Table of elastic constant C12, Grüneisen parameter and entropy at 298 K for crystals of space group R3m that contain sulfur

For 7 crystals of space group R3m that contain sulfur, the elastic constant C12, Grüneisen parameter and entropy at 298 K were calculated with PET-OMAD-S, using UPET 0.3.1, and are collected in the table.

```
crystal,C12 (GPa),Grüneisen parameter at 300 K,entropy at 298 K (J/(K·mol of atoms))
CdZnS2,47,0.641,33
NiS,82,1.579,25
MgHgS2,48,0.147,35
Cd2TeS,36,0.766,42
BeHgS2,43,0.663,30
MgCdS2,47,0.547,31
SnPbSeS,30,2.366,47
```

- Where the elastic constant C12 is higher, the entropy at 298 K is usually lower.
- One exception is given by MgHgS2 and BeHgS2, with values of elastic constant C12 of 48 GPa and 43 GPa and values of entropy at 298 K of 35 J/(K·mol of atoms) and 30 J/(K·mol of atoms). Here the crystal with the higher elastic constant C12, MgHgS2, has the higher entropy at 298 K.
- Of the listed crystals, NiS has the highest elastic constant C12, at 82 GPa, and SnPbSeS the lowest, at 30 GPa.